## Elastic constant C33 and volume per atom across crystals that contain lithium

We collect here the elastic constant C33 and volume per atom of 10 crystals that contain lithium. PBE calculations in the unnamed code provide every value.

| crystal | C33 (GPa) | volume per atom (Å³) |
|---|---|---|
| LiGaO2 (R-3m) | 203.94 | 9.2 |
| Li2NbVO6 (R-3) | 276.80 | 10.1 |
| Li2Mn3CdO8 (R-3m) | 123.49 | 11.5 |
| LiNbO3 (R-3) | 118.76 | 11.5 |
| LiLaTi2O6 (P4/mmm) | 303.38 | 11.8 |
| Li3AgBrCl3 (I4mm) | 24.87 | 20.4 |
| LiAgS (I4/mmm) | 49.76 | 23.1 |
| Na4LiBr5 (I4/mmm) | 39.44 | 26.3 |
| LiBiTe2 (R-3m) | 44.80 | 30.0 |
| LiY6Sc (P-6m2) | 71.12 | 30.2 |

- Crystals with a higher elastic constant C33 tend to have a smaller volume per atom.
- Compare LiY6Sc with Li3AgBrCl3: the elastic constant C33 of LiY6Sc, 71.12 GPa, exceeds that of Li3AgBrCl3, 24.87 GPa, yet the volume per atom of LiY6Sc, 30.2 Å³, is larger than the 20.4 Å³ of Li3AgBrCl3.
- Of all entries, LiLaTi2O6 shows the highest elastic constant C33 (303.38 GPa), while Li3AgBrCl3 shows the lowest (24.87 GPa).